This entry covers 16 crystals that contain selenium. Their band gap and formation energy come from r2SCAN calculations run in GPAW.

```
crystal,band gap (eV),formation energy (eV/atom)
Ge8Te3Se2S3 (C2/m),0.2,-0.0771
Zn3Hg5Se4S4 (Cm),0.2,-0.4697
Te3Se (Im-3m),0.0,0.1333
ZnSe (NiAs type),0.0,-0.5132
Pd2Bi2TeSe (P2_1),0.0,-0.3704
PdSe2 (Pa-3),0.0,-0.2792
Mg3Zn2Cd3Se8 (Pm),1.8,-1.0342
ZnCd3Te3Se (Amm2),1.1,-0.6075
Pb8Te6SeS (P-1),0.9,-0.5300
Ge4TeSeS2 (C2/m),0.2,-0.0938
GaCuSiSe4 (Aem2),0.7,-0.5026
Hf2Ti2SeS7 (Cm),0.3,-1.6275
Be3HgSe2S2 (Pmm2),1.9,-0.8126
Mg5Hg3SeS7 (P3m1),1.0,-1.1130
ZnCdSeS (Pmc2_1),1.5,-0.8336
Ge2Sn4Te3Se3 (P2/m),0.0,-0.2004
```

The 3 crystals that contain cadmium have a mean band gap of 1.5 eV, the others one of 0.4 eV. In general, where the formation energy is higher, the band gap is smaller, with some exceptions. It does not hold for Ge8Te3Se2S3 and ZnSe. Here the crystal with the higher formation energy, Ge8Te3Se2S3 (-0.0771 eV/atom against -0.5132 eV/atom), is also the one whose band gap is larger (0.2 eV against 0.0 eV).